## Crystals of space group I-42m that contain oxygen: band gaps

For 9 crystals of space group I-42m that contain oxygen we calculated the band gaps with HSE06@PBE in GPAW 26.7.0, and the table collects those values. Just so it's clear, the relaxation of the structures was done earlier, with PBEsol. The mean atomic mass is set by the formula alone, and the calculations don't enter into it.

```
crystal    mean atomic mass (u)  band gap (eV)
NaLaPb2O6                    67          0.812
Zr2GeSnO8                    42          4.247
Rb3NbO8                      40          5.161
Rb2KTaO8                     43          5.562
NaLaSn2O6                    50          3.663
ZrHf3O8                      63          6.409
NaLaGe2O6                    40          2.774
LuYAl2O6                     41          5.671
KYHf2O6                      58          5.989
```

So here the band gap doesn't follow the mean atomic mass in any obvious way. The 3 crystals that contain lanthanum have a mean band gap of 2.416 eV, and the rest have one of 5.506 eV.